Results for crystals of three elements: maximum atomic spin moments

The values below are maximum atomic spin moments of 17 crystals of three elements, computed with LDA as implemented in VASP 6.6.1. The crystal structures were relaxed beforehand with a different method, r2SCAN. The mean atomic mass is not a calculated result but follows from the formula.

```
crystal                max. spin moment of an atom (μB)  mean atomic mass (u)
MnCr2O4 (spinel)                                   4.14                    32
Ti2MnO4 (spinel)                                   4.04                    31
TaFeO4 (P2/c)                                      3.94                    50
NaMnBi (P4/nmm)                                    3.71                    96
MnRhSb (half-Heusler)                              3.29                    93
Al2CoO4 (spinel)                                   2.49                    25
Nb3VO8 (Cmmm)                                      1.89                    38
V2Zn5In (C222)                                     1.72                    68
Co4NiGe (P-6m2)                                    1.38                    61
HfVO4 (Pmc2_1)                                     0.95                    49
TiVO4 (Pnc2)                                       0.91                    27
Ti3VS8 (Immm)                                      0.44                    38
Ca2RhO4 (Cmce)                                     0.19                    35
AlCo2Si (P2_1)                                     0.15                    43
MnWB4 (P2_1/m)                                     0.00                    47
MnW3B8 (Pm)                                        0.00                    58
Cr4GaTl (P4/nmm)                                   0.00                    80
```

The maximum atomic spin moment does not follow the mean atomic mass in any clear way here.